## Crystals of three elements: calculated estimated Vickers hardness, Poisson's ratio, elastic constant C44 and mean nearest-neighbour distance

The table lists the estimated Vickers hardness, Poisson's ratio, elastic constant C44 and mean nearest-neighbour distance of 7 crystals of three elements, calculated at the SevenNet-0+D3(BJ) level with SevenNet.

| crystal | estimated Vickers hardness (GPa) | Poisson's ratio | C44 (GPa) | mean nearest-neighbour distance (Å) |
|---|---|---|---|---|
| In6BSb7 (R3) | 1.52 | 0.3878 | 9 | 2.6174 |
| Al2SbAs (P-4m2) | 3.33 | 0.3420 | 28 | 2.5156 |
| AlGa4As5 (R3m) | 4.19 | 0.3165 | 25 | 2.4551 |
| Al3As2P (I-4m2) | 4.98 | 0.3234 | 42 | 2.4092 |
| AlGa4P5 (R3m) | 4.11 | 0.3471 | 24 | 2.3556 |
| AlGa4N5 (R3m) | 13.67 | 0.2970 | 78 | 1.9337 |
| Si6SnC7 (R3m) | 15.88 | 0.2702 | 95 | 1.8997 |

Among the crystals considered, In6BSb7 has the highest Poisson's ratio (0.3878), while Si6SnC7 has the lowest (0.2702). The data indicate an inverse tendency: where the Poisson's ratio is higher, the estimated Vickers hardness is mostly lower. This tendency is not without exceptions. Although Al3As2P has the higher Poisson's ratio (0.3234 against 0.3165 for AlGa4As5), its estimated Vickers hardness of 4.98 GPa is higher than that of AlGa4As5, 4.19 GPa.